### Calculated minimum direct gap, mean nearest-neighbour distance and density of crystals of space group P-3m1

We calculated the minimum direct gap, mean nearest-neighbour distance and density for 9 crystals of space group P-3m1 with PBE+D3 in SIESTA 5.4.2, and the results are listed below. The mean atomic mass in the table is not a result of the calculations. It follows directly from the chemical formula.

| crystal | mean atomic mass (u) | minimum direct gap (eV) | mean nearest-neighbour distance (Å) | density (g/cm³) |
|---|---|---|---|---|
| Lu2O3 | 79.6 | 3.8 | 2.2309 | 10.275 |
| La2O3 | 65.2 | 4.0 | 2.4398 | 6.599 |
| CaCd2As2 | 82.9 | 0.4 | 2.7722 | 5.821 |
| BaAg2S2 | 83.4 | 1.1 | 2.7569 | 5.789 |
| Li2SnN2 | 32.1 | 1.9 | 2.1175 | 5.144 |
| BaMg2Sb2 | 85.9 | 1.5 | 3.0255 | 4.429 |
| CaZn2P2 | 46.6 | 1.2 | 2.5295 | 4.111 |
| Mg2SiO4 | 20.1 | 4.6 | 1.7883 | 3.123 |
| MgH2O2 | 11.7 | 4.5 | 1.2059 | 2.463 |

The minimum direct gap and the mean nearest-neighbour distance tend to move in opposite directions: where the minimum direct gap is larger, the mean nearest-neighbour distance is mostly smaller. Here is one case that does not fit: the minimum direct gap is 4.0 eV for La2O3 and 1.9 eV for Li2SnN2, while the mean nearest-neighbour distance is 2.4398 Å for La2O3 and 2.1175 Å for Li2SnN2, so La2O3 has the larger mean nearest-neighbour distance of the two. On average, the minimum direct gap is 4.2 eV for the 4 crystals that contain oxygen and 1.2 eV for the remaining ones. The minimum direct gap runs from 0.4 eV for CaCd2As2 up to 4.6 eV for Mg2SiO4.